We calculated the mean nearest-neighbour distance and formation energy of 9 crystals of space group P3m1 with LDA in VASP. The table gives the values.

```json
[
  {"crystal": "In3CoAu", "mean nearest-neighbour distance (Å)": 2.6639, "formation energy (eV/atom)": -0.1143},
  {"crystal": "TiFe8W3", "mean nearest-neighbour distance (Å)": 2.3922, "formation energy (eV/atom)": -0.2462},
  {"crystal": "HfSi7C8", "mean nearest-neighbour distance (Å)": 1.8976, "formation energy (eV/atom)": -0.1793},
  {"crystal": "AlIn2P3", "mean nearest-neighbour distance (Å)": 2.4343, "formation energy (eV/atom)": -0.3253},
  {"crystal": "HgZnTe2", "mean nearest-neighbour distance (Å)": 2.6725, "formation energy (eV/atom)": -0.2345},
  {"crystal": "TiMo3C4", "mean nearest-neighbour distance (Å)": 2.0351, "formation energy (eV/atom)": 0.0519},
  {"crystal": "TaNbGe", "mean nearest-neighbour distance (Å)": 2.6019, "formation energy (eV/atom)": 0.0067},
  {"crystal": "Al6As5N", "mean nearest-neighbour distance (Å)": 2.2987, "formation energy (eV/atom)": -0.4450},
  {"crystal": "AlGePbH", "mean nearest-neighbour distance (Å)": 2.1027, "formation energy (eV/atom)": 0.0985}
]
```

The mean nearest-neighbour distance ranged from 1.8976 Å for HfSi7C8 to 2.6725 Å for HgZnTe2, so these two crystals had the smallest and the largest mean nearest-neighbour distance in the set. The values did not reveal any clear link between the mean nearest-neighbour distance and the formation energy.